Values of substitution energy, change in volume per atom and distance to the site's neighbours across cobalt-doped crystals

Below are calculated substitution energy, change in volume per atom and distance to the site's neighbours for 11 cobalt-doped crystals. The method throughout is PBEsol, and the code is VASP.

```json
[
  {"crystal": "Fe2B", "crystal structure": "I4/mcm", "defect": "Co-doped, cell of 24 atoms", "substitution energy (eV)": 0.1, "change in volume (%)": -0.2, "mean distance to neighbours (Å)": 2.4506},
  {"crystal": "CaFe2As2", "crystal structure": "I4/mmm", "defect": "Co-doped, cell of 25 atoms", "substitution energy (eV)": -0.2, "change in volume (%)": -0.1, "mean distance to neighbours (Å)": 2.2991},
  {"crystal": "RuSb2", "crystal structure": "Pnnm", "defect": "Co-doped, cell of 24 atoms", "substitution energy (eV)": 0.3, "change in volume (%)": -0.6, "mean distance to neighbours (Å)": 2.5838},
  {"crystal": "HfNi2Si2", "crystal structure": "I4/mmm", "defect": "Co-doped, cell of 25 atoms", "substitution energy (eV)": 0.1, "change in volume (%)": -0.1, "mean distance to neighbours (Å)": 2.2300},
  {"crystal": "FePd", "crystal structure": "R-3m", "defect": "Co-doped, cell of 32 atoms", "substitution energy (eV)": 0.0, "change in volume (%)": -0.2, "mean distance to neighbours (Å)": 2.6429},
  {"crystal": "PtIr7", "crystal structure": "Cmmm", "defect": "Co-doped, cell of 32 atoms", "substitution energy (eV)": -0.2, "change in volume (%)": -0.9, "mean distance to neighbours (Å)": 2.6755},
  {"crystal": "MnB2", "crystal structure": "P6/mmm", "defect": "Co-doped, cell of 24 atoms", "substitution energy (eV)": 1.2, "change in volume (%)": -0.5, "mean distance to neighbours (Å)": 2.2346},
  {"crystal": "AlCu", "crystal structure": "P4/mmm", "defect": "Co-doped, +1.5% biaxial strain in the (001) plane, cell of 32 atoms", "substitution energy (eV)": -1.4, "change in volume (%)": -1.7, "mean distance to neighbours (Å)": 2.6926},
  {"crystal": "Si7Ge", "crystal structure": "R3m", "defect": "Co-doped, cell of 32 atoms", "substitution energy (eV)": 1.4, "change in volume (%)": -1.4, "mean distance to neighbours (Å)": 2.2131},
  {"crystal": "LaRu2P2", "crystal structure": "I4/mmm", "defect": "Co-doped, cell of 25 atoms", "substitution energy (eV)": 0.2, "change in volume (%)": -0.6, "mean distance to neighbours (Å)": 2.2545},
  {"crystal": "AlAgS2", "crystal structure": "I-42d", "defect": "Co-doped, cell of 32 atoms", "substitution energy (eV)": 1.1, "change in volume (%)": -2.0, "mean distance to neighbours (Å)": 2.2840}
]
```

The largest distance to the site's neighbours belongs to Co-doped AlCu, with 2.6926 Å, and the smallest distance to the site's neighbours to Co-doped Si7Ge, with 2.2131 Å. The substitution energy and the distance to the site's neighbours mostly move in opposite directions here, with a few crystals out of step. Take Co-doped AlAgS2 (substitution energy 1.1 eV, distance to the site's neighbours 2.2840 Å) and Co-doped HfNi2Si2 (substitution energy 0.1 eV, distance to the site's neighbours 2.2300 Å). The first has the higher substitution energy, but its distance to the site's neighbours is larger, which goes against the trend. Keep in mind that the defects are neutral and that their energies assume atoms are exchanged with the pure elements.